## Films that contain strontium: calculated electron affinity, minimum direct gap and ionisation energy

This table collects calculated electron affinity, minimum direct gap and ionisation energy for 9 films that contain strontium, obtained with HSE06 in VASP. All crystal structures had previously been relaxed using PBE.

```
crystal             crystal structure                    film  electron affinity (eV)  minimum direct gap (eV)  ionisation energy (eV)
SrZrO3(100)                      Pnma                   8.8 Å                    1.75                      5.0                   6.778
SrCeO3(11-20)                    P3m1                   5.8 Å                    1.48                      3.6                   5.097
SrO(001)                    rock salt                   7.8 Å                    1.19                      3.3                   4.532
SrMgTeSe(11-20)                   R3m                   8.7 Å                    2.51                      2.6                   5.105
SrBiBrO2(100)                    Cmcm                   8.8 Å                    4.16                      2.4                   6.508
SrMg2N2(11-20)                  P-3m1                   7.3 Å                    2.40                      1.5                   3.892
Sr4N2ClF(11-20)                     –  8 Å, Cl at the surface                    1.52                      1.5                   2.933
Sr3Ca6BiSb2P3(110)                  –  9 Å, Sb at the surface                    2.99                      1.3                   3.814
Sr2NF(11-20)                        –   8 Å, F at the surface                    1.61                      1.2                   2.781
```

SrZrO3(100) has the largest minimum direct gap in the set, 5.0 eV, while Sr2NF(11-20) has the smallest minimum direct gap, 1.2 eV. The minimum direct gap and the ionisation energy tend to rise together across the table. SrCeO3(11-20) has a larger minimum direct gap than SrBiBrO2(100), 3.6 eV against 2.4 eV. Its ionisation energy is nevertheless lower, 5.097 eV against 6.508 eV. For the 4 crystals that contain oxygen, the mean minimum direct gap is 3.6 eV, against 1.6 eV for the rest.